The following table contains calculated values: the density and mean nearest-neighbour distance of 10 crystals that contain tin, obtained with r2SCAN+D3(BJ)-ATM in the unnamed code. Unlike the other columns, the mean atomic mass is not calculated but taken from the formula.

| crystal | mean atomic mass (u) | density (g/cm³) | mean nearest-neighbour distance (Å) |
|---|---|---|---|
| Si2SnO6 (C2) | 30.10 | 3.64 | 1.6511 |
| SnO2 (P3_221) | 50.24 | 5.20 | 1.9455 |
| TiSnO4 (I4_1md) | 38.43 | 5.69 | 1.9678 |
| SrSnO3 (Pnma) | 50.87 | 6.41 | 2.1468 |
| Ba2TiSnO6 (Fm-3m) | 53.72 | 6.70 | 2.1660 |
| SnO2 (fluorite) | 50.24 | 7.74 | 2.1901 |
| Cu2ZnSnS4 (I-42m) | 54.93 | 4.66 | 2.3102 |
| InAu2Sn (P-3m1) | 156.87 | 11.71 | 2.8168 |
| InAu2Sn (P-6m2) | 156.87 | 11.73 | 2.8204 |
| ZrSnTe4 (P2/m) | 120.06 | 6.11 | 2.9156 |

ZrSnTe4 shows the largest mean nearest-neighbour distance in the table (2.9156 Å), while the smallest belongs to Si2SnO6 (1.6511 Å). A tendency can be seen in the table: a larger mean nearest-neighbour distance mostly comes with a higher mean atomic mass. Compare SnO2 (fluorite) with SrSnO3. The mean nearest-neighbour distance is larger for SnO2 (fluorite) (2.1901 Å, against 2.1468 Å), while the mean atomic mass of SnO2 (fluorite) is lower (50.24 u, against 50.87 u).